Tabulated are calculated bulk modulus, transverse speed of sound, density and shear modulus (SevenNet-l3i5, SevenNet) for 11 crystals that contain niobium.

| crystal | structure | bulk modulus (GPa) | transverse speed of sound (km/s) | density (g/cm³) | shear modulus (GPa) |
|---|---|---|---|---|---|
| Ta3Nb | Fm-3m | 191 | 1.07 | 14.401 | 16.58 |
| Nb2CoNiSi2 | R-3m | 173 | 2.62 | 6.423 | 44.11 |
| HfNbSi2O8 | P2 | 188 | 3.00 | 5.692 | 51.16 |
| NbRuPb2O6 | P4/mmm | 162 | 2.68 | 8.726 | 62.88 |
| SrNbO3 | cubic perovskite | 169 | 3.54 | 5.543 | 69.65 |
| TiTaNb2O8 | Pm | 189 | 3.39 | 6.309 | 72.33 |
| TaNbAsP | Cm | 182 | 3.07 | 9.270 | 89.25 |
| TaNbP2 | Cm | 202 | 3.35 | 8.690 | 97.78 |
| NbAlO4 | Cmmm | 203 | 4.66 | 4.766 | 103.33 |
| NbC | rock salt | 297 | 4.68 | 7.620 | 166.97 |
| TaNbN2 | Ama2 | 335 | 4.08 | 11.363 | 188.83 |

NbC has the highest transverse speed of sound (4.68 km/s), Ta3Nb the lowest (1.07 km/s). Shear modulus and transverse speed of sound tend to increase together across the table. Counter to this, the transverse speed of sound of TaNbAsP (3.07 km/s) is lower than that of SrNbO3 (3.54 km/s), although TaNbAsP has the higher shear modulus (89.25 GPa against 69.65 GPa).